For 7 crystals of three elements we have calculated the maximum atomic spin moment and maximum zone-centre phonon frequency without LO shift with LDA, using SIESTA 5.4.2, and the results are collected in the following table.

\begin{tabular}{lrr}
\hline
crystal & max. spin moment of an atom (μB) & max. phonon at Γ, no LO shift (cm⁻¹) \\
\hline
TiVN2 (P-3m1) & 0.00 & 628.76 \\
Al2CoPt (Heusler) & 0.63 & 348.54 \\
CdCoO2 (P-4m2) & 2.50 & 501.04 \\
Mn2FeSb (F-43m) & 2.61 & 257.29 \\
NaCrS2 (R-3m) & 2.81 & 324.50 \\
FeNiPt2 (P2/m) & 2.89 & 265.59 \\
MgMnTe2 (P3m1) & 4.42 & 263.26 \\
\hline
\end{tabular}

On the whole, the maximum zone-centre phonon frequency without LO shift is lower where the maximum atomic spin moment is larger. This is a tendency, not a strict law. One departure from the rule is found in FeNiPt2, whose maximum atomic spin moment of 2.89 μB is larger than the 2.61 μB of Mn2FeSb, while its maximum zone-centre phonon frequency without LO shift of 265.59 cm⁻¹ is higher than the 257.29 cm⁻¹ of Mn2FeSb. Of all the crystals in the table, MgMnTe2 has the largest maximum atomic spin moment, 4.42 μB, and TiVN2 the smallest, 0.00 μB.